# Computed minimum optical phonon frequency, elastic constant C33, elastic constant C11 and bulk modulus of selected crystals of space group P3m1 that contain sulfur

The minimum optical phonon frequency, elastic constant C33, elastic constant C11 and bulk modulus of 9 crystals of space group P3m1 that contain sulfur were computed with the unnamed plane-wave code, using PBE+D3(BJ), and are shown in the following table.

```json
[
  {"crystal": "In4Se3S", "min. optical phonon at Γ (cm⁻¹)": 18, "C33 (GPa)": 37.1, "C11 (GPa)": 65, "bulk modulus (GPa)": 27.49},
  {"crystal": "Ga4Te2SeS", "min. optical phonon at Γ (cm⁻¹)": 20, "C33 (GPa)": 33.9, "C11 (GPa)": 81, "bulk modulus (GPa)": 29.80},
  {"crystal": "Al4Se3S", "min. optical phonon at Γ (cm⁻¹)": 22, "C33 (GPa)": 37.0, "C11 (GPa)": 97, "bulk modulus (GPa)": 31.50},
  {"crystal": "Ga4Se3S", "min. optical phonon at Γ (cm⁻¹)": 19, "C33 (GPa)": 37.7, "C11 (GPa)": 96, "bulk modulus (GPa)": 31.61},
  {"crystal": "NbSnSe2S2", "min. optical phonon at Γ (cm⁻¹)": 26, "C33 (GPa)": 43.9, "C11 (GPa)": 129, "bulk modulus (GPa)": 40.02},
  {"crystal": "ScInGeS", "min. optical phonon at Γ (cm⁻¹)": 79, "C33 (GPa)": 115.1, "C11 (GPa)": 85, "bulk modulus (GPa)": 52.43},
  {"crystal": "Mo4Te3Se4S", "min. optical phonon at Γ (cm⁻¹)": 20, "C33 (GPa)": 66.6, "C11 (GPa)": 170, "bulk modulus (GPa)": 53.29},
  {"crystal": "Nb2SeS3", "min. optical phonon at Γ (cm⁻¹)": 11, "C33 (GPa)": 60.9, "C11 (GPa)": 170, "bulk modulus (GPa)": 54.01},
  {"crystal": "ScInCS", "min. optical phonon at Γ (cm⁻¹)": 77, "C33 (GPa)": 90.2, "C11 (GPa)": 115, "bulk modulus (GPa)": 62.11}
]
```

The highest elastic constant C33 in the table belongs to ScInGeS, at 115.1 GPa. The lowest belongs to Ga4Te2SeS, at 33.9 GPa. If one sorts the crystals by bulk modulus, the elastic constant C33 mostly increases along with it: a higher bulk modulus tends to come with a higher elastic constant C33. One exception is Nb2SeS3. Its bulk modulus is higher than that of ScInGeS (54.01 GPa against 52.43 GPa), and still its elastic constant C33, at 60.9 GPa, is lower than that of ScInGeS, at 115.1 GPa.